### Results for crystals of the Cu3Au type: bulk modulus, Debye temperature and volume per atom

The table below lists the bulk modulus, Debye temperature and volume per atom of 9 crystals of the Cu3Au type, calculated with LDA in VASP 6.6.1.

\begin{tabular}{lrrr}
\hline
crystal & bulk modulus (GPa) & elastic Debye temperature (K) & volume per atom (Å³) \\
\hline
FeCo3 & 187.2 & 610.5 & 9.7 \\
Mn3Fe & 338.2 & 649.5 & 10.0 \\
Ni3Si & 257.5 & 589.1 & 10.1 \\
FeNi3 & 248.5 & 535.7 & 10.3 \\
Ni3Pd & 239.8 & 460.4 & 11.2 \\
NbZn3 & 151.5 & 434.6 & 14.2 \\
HfZn3 & 126.7 & 307.8 & 15.2 \\
Ag3Au & 152.4 & 226.2 & 16.2 \\
YSn3 & 70.4 & 200.5 & 24.4 \\
\hline
\end{tabular}

FeCo3 shows the smallest volume per atom (9.7 Å³), and YSn3 the largest (24.4 Å³). Crystals with a higher Debye temperature tend to have a smaller volume per atom, although the trend is not strict. An exception is Mn3Fe: its Debye temperature (649.5 K) is higher than that of FeCo3 (610.5 K), yet its volume per atom (10.0 Å³) is larger than that of FeCo3 (9.7 Å³).